Calculations with LDA, run in CP2K 2026.2, provide the minimum direct gap and volume per atom of the 8 crystals of space group I4/mmm listed below.

| crystal | minimum direct gap (eV) | volume per atom (Å³) |
|---|---|---|
| HgF | 2.4 | 17.122 |
| Sc2SeO2 | 2.0 | 13.974 |
| CsAgO | 1.4 | 25.183 |
| Ca4P2O | 1.3 | 20.717 |
| Y2InN3 | 0.6 | 13.482 |
| Sc3InN4 | 0.5 | 11.274 |
| Sc2InN3 | 0.4 | 11.419 |
| YSc2GaN4 | 0.4 | 11.415 |

At the upper end of the range of volumes per atom stands CsAgO with 25.183 Å³, and at the lower end Sc3InN4 with 11.274 Å³. As a rule, those crystals whose minimum direct gap is larger also have a volume per atom that is larger. Not every crystal fits. HgF has a larger minimum direct gap than CsAgO (2.4 eV against 1.4 eV), but a smaller volume per atom (17.122 Å³ against 25.183 Å³). The same irregularity appears in the comparison of Sc2SeO2 with Ca4P2O, where Sc2SeO2 combines the larger minimum direct gap (2.0 eV, against 1.3 eV) with a volume per atom that is smaller (13.974 Å³, against 20.717 Å³). Those 4 crystals in the table that contain nitrogen average 11.897 Å³ in volume per atom, while the others average 19.249 Å³.